## Calculated minimum direct gap, volume per atom, formation energy and density for crystals that contain tin

The 8 crystals that contain tin in this table are compared by minimum direct gap, volume per atom, formation energy and density. The calculations used PBE+D3(BJ) and were run in VASP.

| crystal | minimum direct gap (eV) | volume per atom (Å³) | formation energy (eV/atom) | density (g/cm³) |
|---|---|---|---|---|
| SnSeS (I2_12_12_1) | 1.292 | 28.259 | -0.3460 | 4.500 |
| GeSnP2 (R3m) | 0.932 | 26.235 | 0.0858 | 4.008 |
| SnS2 (Fd-3m) | 1.210 | 23.103 | -0.5249 | 4.380 |
| Sn2I3Br (P3m1) | 1.694 | 38.692 | -0.8641 | 4.993 |
| ZrSnN2Cl2 (C2/m) | 1.607 | 17.526 | -1.0850 | 4.877 |
| Mg2CdSn3O6 (P4mm) | 0.790 | 15.669 | -1.5338 | 5.415 |
| GeSnSe2S2 (P2/m) | 0.583 | 22.652 | -0.3284 | 5.051 |
| ZnSn5O6 (Pm) | 1.675 | 17.495 | -1.2999 | 5.971 |

With some exceptions, the crystals with higher densities are those with lower formation energies. GeSnSe2S2 and SnS2 run against this tendency. Although the density of GeSnSe2S2 is higher, 5.051 g/cm³ as against 4.380 g/cm³, its formation energy (-0.3284 eV/atom) is higher than that of SnS2 (-0.5249 eV/atom).